# Band gaps, crystals that contain zirconium

Calculated band gaps of 11 crystals that contain zirconium. Method LDA, program FLEUR. The structures used had been relaxed with PBE+D3(BJ). Unlike the other columns, mean atomic mass follows directly from the formula.

| crystal | structure | band gap (eV) | mean atomic mass (u) |
|---|---|---|---|
| Zr2Te3Se | P3m1 | 0.00 | 107.4 |
| Zr2TeSe3 | P-3m1 | 0.00 | 91.2 |
| ZrNbSe4 | P-3m1 | 0.00 | 83.3 |
| ZrTe2 | Pa-3 | 0.00 | 115.5 |
| ZrSnSe2S2 | Pm | 0.00 | 72.0 |
| ZrHfSeS3 | P3m1 | 0.29 | 74.1 |
| ZrHf2Se2S4 | P3m1 | 0.31 | 81.6 |
| ZrTiS6 | Pm | 0.43 | 41.4 |
| ZrHf2S6 | R-3 | 0.61 | 71.2 |
| ZrSn4S10 | P-3m1 | 0.77 | 59.1 |
| CeZrS2O2 | R3m | 1.08 | 54.6 |

Where mean atomic mass is higher, band gap is mostly smaller. An exception is ZrHf2Se2S4: its mean atomic mass is higher than that of ZrSnSe2S2 (81.6 u against 72.0 u), yet its band gap is larger (0.31 eV against 0.00 eV). The same holds for ZrSn4S10 against ZrTiS6, where the mean atomic mass is higher for ZrSn4S10 (59.1 u against 41.4 u) while the band gap is larger (0.77 eV against 0.43 eV). Despite close mean atomic mass values of 72.0 u and 71.2 u, ZrSnSe2S2 and ZrHf2S6 differ clearly in band gap: 0.00 eV and 0.61 eV.